**Calculated mean nearest-neighbour distance and lattice parameter c of crystals of space group R-3m**

Listed here are 6 crystals of space group R-3m together with their mean nearest-neighbour distance and lattice parameter c. The calculations used revPBE as implemented in VASP 6.6.1. The column of mean atomic mass is taken from the formulas alone.

```json
[
  {"crystal": "TiSnC2", "mean nearest-neighbour distance (Å)": 2.270, "c (Å)": 15.8065, "mean atomic mass (u)": 48},
  {"crystal": "V2SiC", "mean nearest-neighbour distance (Å)": 2.183, "c (Å)": 19.2081, "mean atomic mass (u)": 35},
  {"crystal": "SiGe", "mean nearest-neighbour distance (Å)": 2.433, "c (Å)": 19.5736, "mean atomic mass (u)": 50},
  {"crystal": "Nb2SiC", "mean nearest-neighbour distance (Å)": 2.347, "c (Å)": 19.5970, "mean atomic mass (u)": 56},
  {"crystal": "Ta2SiC", "mean nearest-neighbour distance (Å)": 2.336, "c (Å)": 19.8830, "mean atomic mass (u)": 100},
  {"crystal": "W2SiC", "mean nearest-neighbour distance (Å)": 2.281, "c (Å)": 20.2562, "mean atomic mass (u)": 102}
]
```

On the whole, mean atomic mass follows lattice parameter c: where the lattice parameter c is larger, the mean atomic mass tends to be higher. V2SiC and TiSnC2 go against this: V2SiC has the larger lattice parameter c of the two (19.2081 Å against 15.8065 Å), yet its mean atomic mass is lower, 35 u against 48 u. The largest lattice parameter c in the table belongs to W2SiC, at 20.2562 Å, and the smallest to TiSnC2, at 15.8065 Å. In V2SiC 19.2081 Å, Nb2SiC 19.5970 Å, Ta2SiC 19.8830 Å, only one element changes, going down a group, and the lattice parameter c increases every time.